## Comparing density and volume per atom among crystals of two elements

For 12 crystals of two elements, the density and volume per atom were computed with PBE. The program used was VASP. The table summarises the results. Unlike the other columns, the mean atomic mass does not come from the calculations but from the formula of each crystal.

```
crystal   structure  mean atomic mass (u)  density (g/cm³)  volume per atom (Å³)
SnF5            R32                 35.62             5.90                  10.0
Y4I           P-43m                 96.50             4.04                  39.6
SnSe2      P4_2/mnm                 92.22             5.28                  29.0
AgRh4         P-43m                103.90             9.16                  18.8
AlRu2        rutile                 76.37             7.50                  16.9
KF              P-1                 29.05             2.79                  17.3
K2F          P6/mmm                 32.40             1.50                  35.9
LuTa2        P4/nmm                178.96            12.63                  23.5
Sn15Se17         Cm                 97.60             5.73                  28.3
IrO       CsCl type                104.11            15.57                  11.1
MnS           I-4m2                 43.50             3.51                  20.6
NaS6          Fm-3m                 30.76             2.83                  18.1
```

The table suggests a connection between density and mean atomic mass. Crystals with a higher density usually show a higher mean atomic mass as well. The trend does not hold for SnF5 and Y4I. Although the density of SnF5 is higher (5.90 g/cm³ compared with 4.04 g/cm³), its mean atomic mass of 35.62 u is lower than the 96.50 u of Y4I. Density is mean atomic mass over volume per atom, and both quantities matter. The atoms of Y4I are heavier than those of SnF5, but they also occupy more space, 39.6 Å³ against 10.0 Å³. This larger volume per atom is what makes Y4I the less dense of the two. Among these crystals, the density is highest for IrO and lowest for K2F, with values of 15.57 g/cm³ and 1.50 g/cm³ respectively.